7 crystals with the wurtzite structure were calculated with r2SCAN in VASP. The table gives their Debye temperature and phonon-limited hole mobility at 300 K. For the mobility, the bands were fitted to HSE06 in VASP, and the electron–phonon couplings come from a GGA in Quantum ESPRESSO.

```
crystal  elastic Debye temperature (K)  hole mobility at 300 K (cm²/(V s))
AlN                                968                               72.69
GaN                                638                               62.24
AlAs                               400                              244.15
InN                                384                               55.05
CdS                                217                               23.75
MgTe                               196                               28.03
CdSe                               180                               37.98
```

Where the Debye temperature is higher, the phonon-limited hole mobility at 300 K is usually higher too. Counterexample: CdS, Debye temperature 217 K, phonon-limited hole mobility at 300 K 23.75 cm²/(V s), against CdSe, Debye temperature 180 K, phonon-limited hole mobility at 300 K 37.98 cm²/(V s). The Debye temperature is higher for CdS, the phonon-limited hole mobility at 300 K lower. Down one group, with only one element changed, the Debye temperature falls at each step: AlN 968 K, GaN 638 K, InN 384 K. 3 entries contain nitrogen. Their Debye temperature averages 663 K, compared with 248 K for the others.